Listed below are the maximum gap near the Fermi level and change in volume per atom of 11 point defects in crystals that contain copper. None of the values is taken from experiment: each was calculated with PBEsol, with the unnamed plane-wave code used for the runs.

| crystal | crystal structure | defect | max. gap near the Fermi level (eV) | change in volume (%) |
|---|---|---|---|---|
| CuBC4N4 | P-43m | Ag-doped, cell of 40 atoms | 3.3 | 4.17 |
| CuScO2 | P6_3/mmc | P-doped, cell of 32 atoms | 1.6 | 3.56 |
| AlCuO2 | P6_3/mmc | Co-doped, cell of 32 atoms | 1.0 | −0.41 |
| ScInCu2O4 | C2/m | F-doped, −0.75% biaxial strain in the (001) plane, cell of 32 atoms | 0.7 | 1.40 |
| SrCu2S2 | I4/mmm | As-doped, cell of 25 atoms | 0.7 | 1.44 |
| CdCu2SiS4 | Pmn2_1 | Sb-doped, cell of 32 atoms | 0.7 | 3.39 |
| Hf2CoCuGe2 | R3m | Ni-doped, cell of 24 atoms | 0.7 | 0.12 |
| Cu2SiS3 | Cmc2_1 | Cd-doped, cell of 36 atoms | 0.6 | 2.42 |
| Ga3InCu4O8 | P2/m | Zn-doped, cell of 32 atoms | 0.3 | 1.39 |
| ZnCuAgSnSe4 | I-4 | Ge-doped, cell of 32 atoms | 0.2 | −1.37 |
| GaCuO2 | Pna2_1 | 12.5% Al | 0.2 | −0.79 |

Crystals with a larger change in volume per atom are generally found to have a larger maximum gap near the Fermi level as well, although the trend is not followed in every case. An exception to this is found in Cd-doped Cu2SiS3 and Co-doped AlCuO2. The change in volume per atom of Cd-doped Cu2SiS3 is larger (2.42 % against −0.41 %), yet its maximum gap near the Fermi level is smaller, at 0.6 eV compared with 1.0 eV.